# Table of maximum atomic spin moment and outward shift of the neighbours, point defects in crystals that contain aluminium

This table holds calculated maximum atomic spin moment and outward shift of the neighbours for 8 point defects in crystals that contain aluminium. The calculations used r2SCAN as implemented in VASP.

```
crystal	crystal structure	defect	max. spin moment of an atom (μB)	mean outward shift of neighbours (Å)
Al2GaBAs4	Cm	Al vacancy (site 2 of 2), cell of 31 atoms	0.320	-0.17
AlF3	ReO3 type	Al vacancy, cell of 31 atoms	0.411	0.00
ZnAl2O4	spinel	Zn vacancy, cell of 27 atoms	0.407	0.10
BaAlBO3F2	P-62c	Ba vacancy, cell of 47 atoms	0.157	0.11
ZnAlGaO4	Imma	Zn-on-Al antisite, cell of 28 atoms	0.130	0.11
Y2ScAlO6	R-3	Al vacancy, cell of 39 atoms	0.315	0.15
AlBN2	P3m1	N vacancy (next to 1 B), cell of 35 atoms	0.289	0.16
InAlN2	P3m1	Al vacancy, cell of 35 atoms	0.492	0.37
```

The largest maximum atomic spin moment belongs to the Al vacancy in InAlN2, at 0.492 μB. The smallest maximum atomic spin moment belongs to the Zn-on-Al antisite in ZnAlGaO4, at 0.130 μB. The maximum atomic spin moment and the outward shift of the neighbours show no consistent connection here. For the Al vacancy in Al2GaBAs4 and the Al vacancy in Y2ScAlO6 the maximum atomic spin moment agrees closely (0.320 μB, 0.315 μB), while the outward shift of the neighbours differs clearly (-0.17 Å, 0.15 Å).